The table lists minimum direct gaps for 10 crystals that contain aluminium, calculated with revPBE in GPAW. The calculations used structures previously relaxed with PBE. The mean atomic mass follows directly from the formula of each crystal and is not a result of the calculations.

| crystal | structure | mean atomic mass (u) | minimum direct gap (eV) |
|---|---|---|---|
| AlF3 | R-3c | 20.99 | 7.804 |
| AlGaN2O8 | C2 | 21.06 | 4.286 |
| Sc3AlO6 | Cm | 25.78 | 3.833 |
| HfAl2PbO6 | Imm2 | 53.56 | 3.404 |
| ScAlInN3 | P3m1 | 38.13 | 2.256 |
| YAl2GaN4 | P3m1 | 33.58 | 2.229 |
| GaAlN2 | I4_1/amd | 31.18 | 2.065 |
| Al2GaP3 | Cm | 36.10 | 1.821 |
| TaAlPb2O6 | P4/mmm | 71.83 | 1.573 |
| Al4Sb3As | P-4m2 | 68.52 | 0.943 |

Crystals with a larger minimum direct gap tend to have a lower mean atomic mass. The tendency does not hold in every case. Compare HfAl2PbO6 and GaAlN2: the former has the larger minimum direct gap (3.404 eV against 2.065 eV), but its mean atomic mass is higher (53.56 u against 31.18 u). The minimum direct gap is largest for AlF3 (7.804 eV) and smallest for Al4Sb3As (0.943 eV).